## Results for crystals that contain scandium: band gaps

For 12 crystals that contain scandium, the band gaps were calculated with LDA using FLEUR, and the results are gathered in the following table. The crystal structures used in these calculations had previously been relaxed with PBEsol. Unlike the other columns, the mean atomic mass is not calculated but simply follows from the formula of each crystal.

| crystal | band gap (eV) | mean atomic mass (u) |
|---|---|---|
| ScHf2TaO8 (I-4) | 3.7 | 59 |
| ScTaO4 (Cmmm) | 2.5 | 48 |
| ScAl2InN4 (P2/m) | 1.8 | 34 |
| YSc2Al3N6 (C2/m) | 0.8 | 29 |
| YScGaN3 (I4mm) | 0.6 | 41 |
| ScZnAlC2 (P-4m2) | 0.5 | 32 |
| Sc2AlN3 (Immm) | 0.4 | 26 |
| ScN (NiAs type) | 0.0 | 29 |
| ScIr3 (Cu3Au type) | 0.0 | 155 |
| ScZnAu6 (P4/mmm) | 0.0 | 162 |
| YSc4N5 (R-3m) | 0.0 | 34 |
| ScBi (rock salt) | 0.0 | 127 |

For the crystals considered here, knowing the band gap says little about the mean atomic mass, as no consistent relation between them can be seen.